# Table of distance to the site's neighbours and maximum gap near the Fermi level for point defects in crystals that contain tin

Calculations with PBEsol in VASP 6.6.1 gave the distance to the site's neighbours and maximum gap near the Fermi level shown here. The table contains 14 point defects in crystals that contain tin.

```
crystal     crystal structure                                        defect  mean distance to neighbours (Å)  max. gap near the Fermi level (eV)
Mg2SiSnO6                  R3                    Ga-doped, cell of 40 atoms                           1.9961                                3.39
Sr3Sn2O7                 Cmcm                    Nb-doped, cell of 24 atoms                           2.0120                                2.74
Si5SnC6                    R3                    Ga-doped, cell of 48 atoms                           2.0165                                2.21
SnC                       R3m                                      14.3% Ga                           2.0974                                0.54
Sc2ZnSnO6                  R3                                       16.7% N                           2.1801                                1.92
MgZnSn2O6                  R3                    In-doped, cell of 40 atoms                           2.1810                                1.85
Mg2SiSnN4                 I-4                                       6.25% S                           2.1932                                1.70
Si2GeSn3N8               Imm2                    Bi-doped, cell of 28 atoms                           2.2232                                0.48
HfSnO4                   Cmmm  25% F, +3% biaxial strain in the (001) plane                           2.2369                                1.66
Mg2GeSnO6                  R3                    Sb-doped, cell of 40 atoms                           2.2755                                1.76
SnO2                   rutile                                      6.25% Ge                           2.4513                                0.52
ZrHfSn2S8                C2/m                    Se-doped, cell of 24 atoms                           2.7073                                0.27
SnPS3                       –                                 25% Tl, sheet                           3.1797                                1.42
Cs2SnSe3                 C2/m                                      8.33% Sr                           3.3728                                1.24
```

The largest value of the distance to the site's neighbours is 3.3728 Å, for Cs2SnSe3 with 8.33% Sr. The smallest is 1.9961 Å, for Ga-doped Mg2SiSnO6. The maximum gap near the Fermi level and the distance to the site's neighbours tend to move in opposite directions. Where the maximum gap near the Fermi level is larger, the distance to the site's neighbours is mostly smaller. Sb-doped Mg2GeSnO6 and SnC with 14.3% Ga go against this tendency. Sb-doped Mg2GeSnO6 has the larger maximum gap near the Fermi level of the two (1.76 eV against 0.54 eV). Yet its distance to the site's neighbours is larger (2.2755 Å against 2.0974 Å).